Calculations with HISS in the unnamed plane-wave code provide the distance to the site's neighbours, change in volume per atom and density of states near the Fermi level of 15 point defects in crystals that contain oxygen, which are given in the table below.

| crystal | crystal structure | defect | mean distance to neighbours (Å) | change in volume (%) | DOS within 0.4 eV of the Fermi level (states/eV per atom) |
|---|---|---|---|---|---|
| CdO | rock salt | Cu-doped, cell of 32 atoms | 2.216 | -1.236 | 0.00 |
| Ca2CuO3 | Immm | In-doped, cell of 30 atoms | 2.021 | 3.439 | 0.10 |
| Sr2Cu3O5 | Cmmm | S-doped, cell of 40 atoms | 2.106 | 1.251 | 0.11 |
| Nb4O5 | P4_2/nmc | W-doped, cell of 36 atoms | 2.111 | -0.413 | 0.12 |
| RuO2 | P4_2/mnm | Br-doped, cell of 24 atoms | 2.261 | 5.700 | 0.12 |
| SrCuO2 | P4/mmm | 12.5% Al | 1.819 | 0.545 | 0.12 |
| Sr2RuO4 | I4/mmm | 12.5% Cl | 2.319 | 11.647 | 0.14 |
| Ba2Nb5O9 | P4/mmm | Sb-doped, cell of 32 atoms | 2.282 | 3.880 | 0.14 |
| MgCu2O3 | Pmmn | N-doped, cell of 48 atoms | 1.973 | 0.608 | 0.18 |
| Ti2O3 | R-3c | 16.7% F | 2.267 | 1.403 | 0.20 |
| SrCu2O3 | Cmmm | 5.56% F | 2.116 | 0.906 | 0.21 |
| IrO2 | rutile | 25% Se | 1.823 | -1.277 | 0.23 |
| NbO | Pm-3m | 4.17% W | 2.055 | -0.294 | 0.24 |
| Ti2O | CdI2 type | F-doped, cell of 27 atoms | 2.213 | 0.938 | 0.27 |
| Sc6In2O | Fm-3m | Pb-doped, cell of 36 atoms | 3.189 | 0.148 | 0.87 |

The density of states near the Fermi level is highest for Pb-doped Sc6In2O, at 0.87 states/eV per atom, and lowest for Cu-doped CdO, at 0.00 states/eV per atom. The density of states near the Fermi level does not follow the change in volume per atom in any evident way here.